Density and product of resistivity and mean free path of crystals of three elements, calculated values

Calculated values of the density and product of resistivity and mean free path are reported here for 7 crystals of three elements. All calculations used PBEsol as implemented in GPAW.

```json
[
  {"crystal": "VRuGe (P-6m2)", "density (g/cm³)": 9.0, "resistivity × mean free path (×10⁻¹⁶ Ω m²)": 8.7},
  {"crystal": "Ti2CuRu (P4/mmm)", "density (g/cm³)": 7.7, "resistivity × mean free path (×10⁻¹⁶ Ω m²)": 8.9},
  {"crystal": "TiTaC2 (P4/mmm)", "density (g/cm³)": 10.0, "resistivity × mean free path (×10⁻¹⁶ Ω m²)": 9.2},
  {"crystal": "TaNbN (P3m1)", "density (g/cm³)": 12.0, "resistivity × mean free path (×10⁻¹⁶ Ω m²)": 10.3},
  {"crystal": "LaSi2Ge2 (P-3m1)", "density (g/cm³)": 5.3, "resistivity × mean free path (×10⁻¹⁶ Ω m²)": 11.4},
  {"crystal": "LaRu2Si2 (I4/mmm)", "density (g/cm³)": 7.6, "resistivity × mean free path (×10⁻¹⁶ Ω m²)": 15.3},
  {"crystal": "WMoC2 (Imm2)", "density (g/cm³)": 12.3, "resistivity × mean free path (×10⁻¹⁶ Ω m²)": 19.5}
]
```

The density and the product of resistivity and mean free path of these crystals do not appear to be related in any systematic way. The product of resistivity and mean free path ranges from 8.7 ×10⁻¹⁶ Ω m² for VRuGe to 19.5 ×10⁻¹⁶ Ω m² for WMoC2.